For each of 16 films with (100) faces the table gives mean nearest-neighbour distance and surface energy from MEAM calculations run in LAMMPS.

| crystal | crystal structure | film | mean nearest-neighbour distance (Å) | surface energy (J/m²) |
|---|---|---|---|---|
| Al2Pt(100) | I4/mcm | 12.2 Å | 2.507 | 0.55 |
| CaMg(100) | Cmmm | 5.9 Å | 3.337 | 0.62 |
| Cu5Pt(100) | C2/m | 20.9 Å | 2.554 | 1.26 |
| NiCu(100) | C2/m | 4.0 Å | 2.441 | 1.32 |
| Al3CoNi2(100) | Cmmm | 4.0 Å | 2.448 | 1.45 |
| Al2CoNi(100) | P2_1 | 9.2 Å | 2.375 | 1.53 |
| Al2Ni(100) | Immm | 6.2 Å | 2.562 | 1.56 |
| ZrAg(100) | P4/nmm | 3.4 Å | 2.771 | 1.57 |
| CoCu2(100) | I4/mmm | 3.7 Å | 2.438 | 1.60 |
| Ni3Pt(100) | C2/m | 12.7 Å | 2.504 | 1.61 |
| Ni3Pd2(100) | C2/m | 7.4 Å | 2.555 | 1.75 |
| Ni5Pd(100) | C2/m | 15.1 Å | 2.478 | 1.90 |
| Cu2Pt(100) | C2/m | 7.9 Å | 2.532 | 1.93 |
| PtMo(100) | Pmma | 9.0 Å | 2.676 | 2.29 |
| VPt3(100) | I4/mmm | 3.8 Å | 2.587 | 2.53 |
| Ti2Pd(100) | I4/mmm | 7.7 Å | 2.679 | 2.86 |

The surface energy ranges from 0.55 J/m² for Al2Pt(100) to 2.86 J/m² for Ti2Pd(100). No pattern connecting surface energy and mean nearest-neighbour distance emerges from this table.